## Results for indium-doped crystals: substitution energy, distance to the site's neighbours and change in volume per atom

For 6 indium-doped crystals, the substitution energy, distance to the site's neighbours and change in volume per atom were calculated with the unnamed plane-wave code at the r2SCAN level. The results are given in the table.

| crystal | crystal structure | defect | substitution energy (eV) | mean distance to neighbours (Å) | change in volume (%) |
|---|---|---|---|---|---|
| Zr5TaGe4 | P4/m | In-doped, cell of 30 atoms | 1.861 | 2.867 | 1.42 |
| ZrTiSi2 | Pmc2_1 | In-doped, cell of 32 atoms | 2.083 | 2.769 | 2.15 |
| Cd2Sn2Sb3P | C2 | In-doped, cell of 32 atoms | -0.046 | 2.760 | -0.31 |
| HfGe2Sn | R3m | In-doped, cell of 28 atoms | 0.056 | 2.679 | -0.07 |
| Cu2O | Pn-3m | In-doped, cell of 48 atoms | 0.164 | 2.344 | 2.50 |
| LiOsO3 | R-3c | In-doped, cell of 40 atoms | 1.899 | 2.031 | 2.63 |

Among the crystals listed, the change in volume per atom is largest for In-doped LiOsO3, at 2.63 %, and smallest for In-doped Cd2Sn2Sb3P, at -0.31 %. Crystals with a larger change in volume per atom tend to have a higher substitution energy as well. Not every pair fits. For In-doped Cu2O the change in volume per atom is 2.50 % and the substitution energy is 0.164 eV. For In-doped Zr5TaGe4 they are 1.42 % and 1.861 eV. The substitution energy of In-doped Cu2O is lower, although its change in volume per atom is larger. The energies given are for neutral defects, with atoms taken from or given to the pure elements.